Results for point defects in crystals that contain oxygen: gap between filled and empty levels and maximum atomic spin moment

The table lists the gap between filled and empty levels and maximum atomic spin moment of 11 point defects in crystals that contain oxygen, calculated with HSE06 in VASP. All calculations start from structures relaxed with r2SCAN.

```
crystal   crystal structure                      defect  gap between filled and empty levels (eV)  max. spin moment of an atom (μB)
BaTiO3                  R3m  Rb-doped, cell of 45 atoms                                     0.000                              0.05
MgO2                   Pa-3                     6.25% B                                     0.000                              0.11
SrTiO3               I4/mcm  Li-doped, cell of 40 atoms                                     0.000                              0.30
CaWO4                I4_1/a                    12.5% Bi                                     0.000                              0.32
ZrO2               P4_2/mnm                     12.5% F                                     0.794                              0.36
ZnO                  P6_3mc                      25% Cu                                     0.000                              0.64
SiO2                 P3_221                    4.17% Li                                     1.136                              0.71
WSnO5                    C2  Al-doped, cell of 28 atoms                                     2.042                              0.74
Sr3Sn2O7               Cmcm  Nb-doped, cell of 24 atoms                                     0.312                              0.75
Ta2O5                  Cmmm                    8.33% Mo                                     1.990                              0.87
Y2O3                  P-3m1  Ti-doped, cell of 45 atoms                                     1.655                              0.89
```

The gap between filled and empty levels and the maximum atomic spin moment tend to rise together: where the gap between filled and empty levels is larger, the maximum atomic spin moment is usually larger. Compare SiO2 with 4.17% Li and Nb-doped Sr3Sn2O7: the gap between filled and empty levels of SiO2 with 4.17% Li is larger (1.136 eV against 0.312 eV), while its maximum atomic spin moment of 0.71 μB is smaller than the 0.75 μB of Nb-doped Sr3Sn2O7.